Crystals that contain selenium: densities of states near the Fermi level

The table lists densities of states near the Fermi level for 8 crystals that contain selenium, calculated with r2SCAN+rVV10 in VASP 6.6.1. All crystal structures had first been relaxed with LDA. Unlike the other columns, mean atomic mass is taken from the formula rather than calculated.

\begin{tabular}{lrrr}
\hline
crystal & structure & mean atomic mass (u) & DOS within 0.2 eV of the Fermi level (states/eV per atom) \\
\hline
NaMoSe3 & cubic perovskite & 71.17 & 0.66 \\
WTeSe3O3 & Cmm2 & 74.54 & 0.58 \\
Mg4P2Se & P4/mmm & 34.02 & 0.40 \\
ReMoSe2C2 & P2/m & 77.35 & 0.36 \\
Mg4Sb2Se & P4/mmm & 59.96 & 0.36 \\
K2TaNbSe6 & P4/mmm & 82.59 & 0.35 \\
Mg4Bi2Se & P4/mmm & 84.88 & 0.35 \\
GaGeSbSe4 & I-4m2 & 82.86 & 0.25 \\
\hline
\end{tabular}

The highest density of states near the Fermi level belongs to NaMoSe3 (0.66 states/eV per atom), the lowest to GaGeSbSe4 (0.25 states/eV per atom). A higher mean atomic mass tends to go with a lower density of states near the Fermi level. Against this tendency, the mean atomic mass of NaMoSe3 exceeds that of Mg4P2Se (71.17 u against 34.02 u), while its density of states near the Fermi level is higher: 0.66 states/eV per atom against 0.40 states/eV per atom.

Whether each of these crystals can be made is not shown by such calculations, and some are known only on paper.